This section reports the Young's modulus, transverse speed of sound and band gap of 11 crystals of three elements. The values were calculated with the unnamed plane-wave code, using HSE06.

```
crystal          structure  Young's modulus (GPa)  transverse speed of sound (km/s)  band gap (eV)
Lu4SeS3              Pm-3m                 103.43                               2.1           0.00
Ti4C3N               Pm-3m                 533.48                               6.6           0.00
Y3InN                Pm-3m                 170.74                               3.5           0.00
Sc2InN3             I4/mmm                 344.16                               4.9           1.57
Ge3Sn3N8              Imm2                 325.27                               4.3           1.85
CdBiO3                  R3                 101.47                               2.1           1.90
MgCd3S4              P-43m                  52.07                               2.2           2.65
CaGeO3    cubic perovskite                 332.03                               5.1           2.81
Si3Sn3N8              Imm2                 332.78                               4.6           2.87
MgCdS2               P-4m2                  53.43                               2.4           3.14
Mg3CdS4              P-43m                  54.98                               2.7           3.77
```

Separating the 4 crystals that contain sulfur from the others gives mean transverse speeds of sound of 2.4 km/s and 4.4 km/s, respectively. In general, the Young's modulus is higher where the transverse speed of sound is higher. A counterexample is MgCdS2, whose transverse speed of sound (2.4 km/s) is higher than that of Lu4SeS3 (2.1 km/s) but whose Young's modulus (53.43 GPa) is lower than the value for Lu4SeS3 (103.43 GPa).